### Computed mean nearest-neighbour distance, density and band gap of selected crystals that contain sulfur

The table lists the mean nearest-neighbour distance, density and band gap of 14 crystals that contain sulfur, calculated with PBEsol in SIESTA.

| crystal | structure | mean nearest-neighbour distance (Å) | density (g/cm³) | band gap (eV) |
|---|---|---|---|---|
| NbPS4 | I-4 | 2.195 | 2.85 | 0.000 |
| BiSbTe2S | Cm | 2.858 | 6.91 | 0.000 |
| NbCu3Se2S2 | Cmm2 | 2.351 | 4.95 | 1.460 |
| NbMoS4 | Cmmm | 2.383 | 4.66 | 0.000 |
| TaInS2 | P-6m2 | 2.547 | 7.33 | 0.000 |
| PbS | zinc blende | 2.846 | 5.60 | 0.715 |
| SrFePb2S6 | I-42m | 2.524 | 4.81 | 0.000 |
| GaCd2AgS4 | Pmn2_1 | 2.386 | 4.74 | 1.169 |
| BiS | rock salt | 2.951 | 7.78 | 0.000 |
| HgS | wurtzite | 2.562 | 7.44 | 0.000 |
| CdZnS2 | P6_3mc | 2.389 | 4.51 | 1.472 |
| In2CdSe2S2 | C2 | 2.539 | 5.07 | 1.055 |
| Hg2SnS3 | P-3m1 | 2.761 | 7.99 | 0.000 |
| CdHg4Te4S | Imm2 | 2.723 | 7.30 | 0.000 |

With 7.99 g/cm³, the density of Hg2SnS3 is the highest in the set. With 2.85 g/cm³, that of NbPS4 is the lowest. The density tends to increase with the mean nearest-neighbour distance: crystals whose mean nearest-neighbour distance is larger mostly have a higher density.

Although the mean nearest-neighbour distance of BiSbTe2S (2.858 Å) is larger than that of HgS (2.562 Å), the density of BiSbTe2S (6.91 g/cm³) is lower than that of HgS (7.44 g/cm³). The 3 crystals that contain mercury have a mean density of 7.58 g/cm³, compared with 5.38 g/cm³ for the others. TaInS2 and In2CdSe2S2 have nearly the same mean nearest-neighbour distance (2.547 Å and 2.539 Å) but clearly different values of density (7.33 g/cm³ and 5.07 g/cm³).